Below, 9 gallium-doped crystals with their change in volume per atom, substitution energy and density of states near the Fermi level, each value calculated at the r2SCAN level in the unnamed code.

```
crystal	crystal structure	defect	change in volume (%)	substitution energy (eV)	DOS within 0.4 eV of the Fermi level (states/eV per atom)
Si3Ge2SnC2	P3m1	Ga-doped, cell of 32 atoms	-2.3	-1.0	0.094
YMgAg	P-62m	Ga-doped, cell of 27 atoms	-0.4	-0.9	0.755
Si8GeC7	Pm	Ga-doped, cell of 32 atoms	0.9	-0.4	0.014
ThCoSn	P-62m	Ga-doped, cell of 27 atoms	-1.2	-0.1	0.450
Cr3Ge2	P-6m2	Ga-doped, cell of 30 atoms	0.0	0.1	0.671
Zn2CdSb2P4	P-42m	Ga-doped, cell of 36 atoms	-0.4	0.2	0.222
Y2AlSi2	Immm	Ga-doped, cell of 35 atoms	0.4	0.4	0.422
Hf5Si3	P6_3/mcm	Ga-doped, cell of 32 atoms	0.5	0.6	0.442
NiIr2RuSi8	Cmmm	Ga-doped, cell of 24 atoms	1.5	2.6	0.259
```

In most cases, the crystal with the higher substitution energy also has the larger change in volume per atom. Ga-doped Zn2CdSb2P4 goes against this: its substitution energy is higher than that of Ga-doped Si8GeC7 (0.2 eV against -0.4 eV), yet its change in volume per atom is smaller (-0.4 % against 0.9 %). Of all entries, Ga-doped NiIr2RuSi8 has the largest change in volume per atom, at 1.5 %. Ga-doped Si3Ge2SnC2 has the smallest, at -2.3 %.

The defects are neutral, and their energies are for atoms exchanged with the pure elements.